## Films with (11-20) faces: band gap, ionisation energy and electron affinity

This table contains 9 films with (11-20) faces together with their band gap, ionisation energy and electron affinity, each calculated with LDA as implemented in CP2K 2026.2. All crystal structures were relaxed beforehand with PBE.

```
crystal             crystal structure   film  band gap (eV)  ionisation energy (eV)  electron affinity (eV)
MgCdSe2(11-20)                   P3m1  6.5 Å          2.049                    6.13                     4.1
AlP(11-20)                   wurtzite  7.8 Å          1.900                    6.02                     4.1
Zn5Te2Se2S(11-20)                 R3m  4.1 Å          2.477                    5.83                     3.4
MgZnCdO3(11-20)                  P3m1  4.7 Å          0.984                    5.72                     4.7
Al2Ga2AsP3(11-20)                 R3m  5.9 Å          0.439                    5.61                     5.2
Al2SbP(11-20)                     R3m  8.3 Å          0.929                    5.28                     4.4
Al2Ga2InSb5(11-20)                R3m  8.9 Å          0.736                    4.86                     4.1
AlBSbAs(11-20)                    R3m  7.8 Å          0.304                    4.82                     4.5
ScGaN2(11-20)                    P3m1  5.1 Å          1.431                    4.72                     3.3
```

With some exceptions, the crystals with a larger band gap are those with a smaller electron affinity. MgCdSe2(11-20) and ScGaN2(11-20) do not follow this trend. MgCdSe2(11-20) has the larger band gap (2.049 eV against 1.431 eV), but its electron affinity is larger (4.1 eV against 3.3 eV). Of the crystals in the table, Zn5Te2Se2S(11-20) has the largest band gap (2.477 eV) and AlBSbAs(11-20) the smallest band gap (0.304 eV). The 3 crystals that contain antimony have a mean band gap of 0.656 eV, compared with 1.547 eV for the others.